In this exercise we look at 7 crystals of the WC type. Their density of states near the Fermi level, Fermi velocity and lattice parameter a were calculated with PW91, using VASP, and are listed in the table.

| crystal | DOS within 0.2 eV of the Fermi level (states/eV per atom) | mean Fermi velocity (×10⁵ m/s) | a (Å) |
|---|---|---|---|
| InN | 0.183 | 4.0 | 3.2619 |
| WP | 0.399 | 6.5 | 3.2507 |
| AgMo | 0.772 | 5.8 | 2.7729 |
| PtMo | 0.797 | 5.5 | 2.8175 |
| IrMo | 0.807 | 5.6 | 2.7858 |
| RuMo | 0.935 | 4.9 | 2.7736 |
| CoPd | 1.109 | 3.2 | 2.6991 |

On the whole, the density of states near the Fermi level is lower where the lattice parameter a is larger. The tendency does not hold for IrMo and AgMo: IrMo has the larger lattice parameter a, 2.7858 Å against 2.7729 Å, but a higher density of states near the Fermi level, 0.807 states/eV per atom against 0.772 states/eV per atom. At the top of the range of density of states near the Fermi level is CoPd with 1.109 states/eV per atom. At the bottom is InN with 0.183 states/eV per atom.